Calculations with SevenNet-l3i5 in SevenNet provided the density and formation energy of the 10 crystals that contain aluminium in the table.

```
crystal      structure  density (g/cm³)  formation energy (eV/atom)
Al2GaBN4            Cm            4.070                     -0.9147
ScAlBi2O6       P4/mmm            7.978                     -2.0043
AlTlSiO4          P6_3            4.903                     -2.5051
AlIn3Sb2P2         R3m            4.753                     -0.1494
AlBiO3          I4/mcm            8.604                     -2.0581
AlNiCu2           Cmmm            7.220                     -0.2122
Al2Ga2InAs5         Cm            4.561                     -0.3827
AlInSbP           Pmm2            4.356                     -0.2580
NdAlGe          I4_1md            6.006                     -0.6998
V12Al3Sn          Fm-3            5.853                     -0.1335
```

The data give no indication of a systematic dependence of the formation energy on the density. With 8.604 g/cm³, the density of AlBiO3 is the highest in the set. With 4.070 g/cm³, that of Al2GaBN4 is the lowest.

These results do not show that every listed crystal can be prepared. Some of the structures are hypothetical.